This table gives the bulk modulus, shear modulus and formation energy of 18 crystals of space group C2/m. Every value was computed with PET-MAD-S 1.6 using UPET.

<table>
<tr><th>crystal</th><th>bulk modulus (GPa)</th><th>shear modulus (GPa)</th><th>formation energy (eV/atom)</th></tr>
<tr><td>Na6LiCuS4</td><td>30</td><td>15.7</td><td>-1.171</td></tr>
<tr><td>Ca4AsPI2</td><td>34</td><td>21.2</td><td>-1.703</td></tr>
<tr><td>In5Ag2</td><td>51</td><td>4.8</td><td>0.023</td></tr>
<tr><td>MgCd2C3N6</td><td>95</td><td>31.9</td><td>-0.319</td></tr>
<tr><td>Ti2NbAl9</td><td>106</td><td>91.1</td><td>-0.452</td></tr>
<tr><td>Hf4CdPt</td><td>120</td><td>44.0</td><td>-0.404</td></tr>
<tr><td>YAlN2</td><td>134</td><td>99.2</td><td>-1.431</td></tr>
<tr><td>Li2PdPt2SN8</td><td>135</td><td>58.8</td><td>0.711</td></tr>
<tr><td>HfWSi4</td><td>149</td><td>108.0</td><td>-0.290</td></tr>
<tr><td>TaWSi2Ge2</td><td>166</td><td>140.9</td><td>-0.134</td></tr>
<tr><td>WMoSi4</td><td>196</td><td>176.1</td><td>-0.389</td></tr>
<tr><td>Zr8SiCN6</td><td>202</td><td>121.7</td><td>-1.503</td></tr>
<tr><td>TaW6</td><td>220</td><td>116.6</td><td>-0.041</td></tr>
<tr><td>Sc2AlGa3In2N8</td><td>226</td><td>117.3</td><td>-0.740</td></tr>
<tr><td>Ta2Nb2Mo2C3</td><td>234</td><td>100.1</td><td>-0.484</td></tr>
<tr><td>ZrTa5C6</td><td>247</td><td>146.6</td><td>-0.787</td></tr>
<tr><td>TiNbN2</td><td>269</td><td>135.9</td><td>-1.586</td></tr>
<tr><td>WMo5N6</td><td>298</td><td>164.0</td><td>-0.481</td></tr>
</table>

At 0.711 eV/atom, the formation energy of Li2PdPt2SN8 is the highest listed. Ca4AsPI2 sits at the other end with -1.703 eV/atom. Between formation energy and bulk modulus, the table shows no evident link.